### Films with (11-20) faces: mean nearest-neighbour distance and surface energy

The table lists the mean nearest-neighbour distance and surface energy of 8 films with (11-20) faces, all calculated with PET-OMAD-S in UPET.

| crystal | crystal structure | film | mean nearest-neighbour distance (Å) | surface energy (J/m²) |
|---|---|---|---|---|
| CdSnO3(11-20) | R-3 | 5.5 Å | 2.05 | 1.08 |
| AlBAs2(11-20) | R3m | 9.1 Å | 2.15 | 0.61 |
| AlInP2(11-20) | R3m | 6.0 Å | 2.39 | 0.85 |
| GaAs(11-20) | wurtzite | 10.1 Å | 2.43 | 0.59 |
| In4As3N(11-20) | R3m | 8.1 Å | 2.43 | 0.35 |
| Cu2Ag(11-20) | P-3m1 | 6.7 Å | 2.48 | 1.46 |
| YGa2(11-20) | P6/mmm | 8.5 Å | 2.67 | 1.23 |
| Mg(11-20) | R-3m | 9.6 Å | 3.12 | 0.78 |

Knowing the mean nearest-neighbour distance of one of these crystals tells us little about its surface energy. At 3.12 Å, the mean nearest-neighbour distance of Mg(11-20) is the largest in the table. At the other end stands CdSnO3(11-20), whose mean nearest-neighbour distance of 2.05 Å is the smallest. Although the mean nearest-neighbour distance of AlInP2(11-20) (2.39 Å) is close to that of In4As3N(11-20) (2.43 Å), their surface energies differ clearly: 0.85 J/m² against 0.35 J/m².